This entry gives change in volume per atom and density of states near the Fermi level for 15 point defects in crystals that contain silicon. The values come from r2SCAN calculations in VASP.

```
crystal     crystal structure                      defect  change in volume (%)  DOS within 0.4 eV of the Fermi level (states/eV per atom)
Si5GeC4                    Cm                     12.5% N                  -0.9                                                       0.13
Pt3IrSi4                   Pm                      25% Ga                   1.7                                                       0.17
Pd2Si                   P-62m  Bi-doped, cell of 27 atoms                   4.7                                                       0.18
SiGeSn2                   R3m                    14.3% Sb                   2.4                                                       0.19
PtSi                     Pnma                      25% Ga                   1.0                                                       0.20
W3Si5Ge                  Fmm2                      20% In                   7.6                                                       0.27
NbSi2                  P6_222                    11.1% Sc                   1.1                                                       0.27
WSiC2                    P3m1                    12.5% In                   1.7                                                       0.32
YIr2Si2                P4/nmm  Hf-doped, cell of 30 atoms                  -1.0                                                       0.41
Zr3Ti5Si8                  Pm                      10% Ag                   1.0                                                       0.41
MoSiC2                   P3m1                      25% Ga                   2.6                                                       0.42
ZrTi2PdSi4                 Pm                    12.5% Ge                   1.5                                                       0.46
Mo5Si3                 I4/mcm                    16.7% In                   4.6                                                       0.55
TiSi                     Cmmm  Zr-doped, cell of 32 atoms                   1.7                                                       0.55
Ti5Si3               P6_3/mcm                    8.33% Ge                   0.4                                                       0.64
```

Density of states near the Fermi level ranges from 0.13 states/eV per atom for Si5GeC4 with 12.5% N to 0.64 states/eV per atom for Ti5Si3 with 8.33% Ge. No clear trend connects change in volume per atom with density of states near the Fermi level for these crystals. Mean density of states near the Fermi level: 0.52 states/eV per atom for the 4 crystals that contain titanium, 0.28 states/eV per atom for the rest.